### Computed lattice parameter a, Fermi velocity and density of states near the Fermi level in crystals with the fluorite structure

In this table you will find 6 crystals with the fluorite structure. I computed their lattice parameter a, Fermi velocity and density of states near the Fermi level with AM05, running Quantum ESPRESSO 7.5. The column with the mean atomic mass needs no calculation, since the formula already fixes it.

| crystal | mean atomic mass (u) | a (Å) | mean Fermi velocity (×10⁵ m/s) | DOS within 0.2 eV of the Fermi level (states/eV per atom) |
|---|---|---|---|---|
| AuSb2 | 147 | 6.775 | 11.193 | 0.328 |
| PtSn2 | 144 | 6.445 | 9.074 | 0.332 |
| NiSi2 | 38 | 5.379 | 6.508 | 0.296 |
| YH2 | 30 | 5.159 | 6.375 | 0.226 |
| LaH2 | 47 | 5.610 | 5.205 | 0.309 |
| PrO2 | 58 | 5.661 | 1.872 | 1.752 |

I find the highest density of states near the Fermi level for PrO2, at 1.752 states/eV per atom, and the lowest for YH2, at 0.226 states/eV per atom. On the whole, crystals with a higher density of states near the Fermi level also have a larger lattice parameter a, though the rule is not strict. Compare PrO2 and AuSb2. The density of states near the Fermi level is 1.752 states/eV per atom for PrO2 and 0.328 states/eV per atom for AuSb2, the lattice parameter a 5.661 Å and 6.775 Å. Here the crystal with the higher density of states near the Fermi level has the smaller lattice parameter a, contrary to the trend.